The Debye temperature, Young's modulus and Poisson's ratio shown here for 12 crystals of three elements were obtained by calculation, with SevenNet-0 as the method and SevenNet as the program.

<table>
<tr><th>crystal</th><th>structure</th><th>elastic Debye temperature (K)</th><th>Young's modulus (GPa)</th><th>Poisson's ratio</th></tr>
<tr><td>WMo7N8</td><td>Cm</td><td>577</td><td>366.27</td><td>0.33</td></tr>
<tr><td>Zr4TiN5</td><td>Immm</td><td>574</td><td>276.08</td><td>0.33</td></tr>
<tr><td>CaRuO3</td><td>Cmcm</td><td>467</td><td>144.95</td><td>0.33</td></tr>
<tr><td>Sr3LaBi2</td><td>Immm</td><td>123</td><td>24.31</td><td>0.34</td></tr>
<tr><td>ZrSiS4</td><td>I4_1/amd</td><td>344</td><td>69.70</td><td>0.34</td></tr>
<tr><td>NbVN2</td><td>Pmm2</td><td>601</td><td>285.86</td><td>0.34</td></tr>
<tr><td>Si5Sn2C</td><td>P-42m</td><td>306</td><td>67.25</td><td>0.35</td></tr>
<tr><td>LiIr2Si</td><td>Heusler</td><td>312</td><td>178.08</td><td>0.37</td></tr>
<tr><td>Nb6CoRh</td><td>Pm-3</td><td>304</td><td>131.65</td><td>0.39</td></tr>
<tr><td>Ni2PtRu3</td><td>Pmma</td><td>292</td><td>150.51</td><td>0.39</td></tr>
<tr><td>NiPt3Si4</td><td>P2_1/m</td><td>239</td><td>90.48</td><td>0.41</td></tr>
<tr><td>Zr3HfS8</td><td>I-42m</td><td>244</td><td>52.76</td><td>0.42</td></tr>
</table>

The Young's modulus and the Debye temperature tend to move together. A higher Young's modulus usually comes with a higher Debye temperature, but not in every case. One exception is Ni2PtRu3 compared with ZrSiS4. Although the Young's modulus of Ni2PtRu3 is higher, at 150.51 GPa against 69.70 GPa, its Debye temperature of 292 K is lower than the 344 K of ZrSiS4.

The Debye temperature spans from 123 K for Sr3LaBi2 up to 601 K for NbVN2. Among the crystals, 3 contain nitrogen. Their mean Debye temperature is 584 K, whereas that of the others is 292 K.